Given below are elastic constant C12 and Poisson's ratio of 10 crystals that contain gold, as calculated with PBEsol using the unnamed plane-wave code.

```
crystal                C12 (GPa)  Poisson's ratio
InAgAu (half-Heusler)         88            0.491
InAuPdGe (P3m1)              104            0.442
In2Au2Sn (P-3m1)              61            0.436
InAu2Pd (P3m1)               116            0.414
In2AuPd2 (P3m1)              112            0.397
AgAuSn (I4/mmm)               94            0.385
InAu2 (I4/mcm)               105            0.362
ZnAu2O4 (I4_1/amd)           110            0.351
LaAuSi (P6_3mc)               76            0.303
Zr2CoAuSn2 (R3m)              95            0.286
```

The highest Poisson's ratio is found for InAgAu (0.491), the lowest for Zr2CoAuSn2 (0.286). No clear relation between the elastic constant C12 and the Poisson's ratio is seen in this table.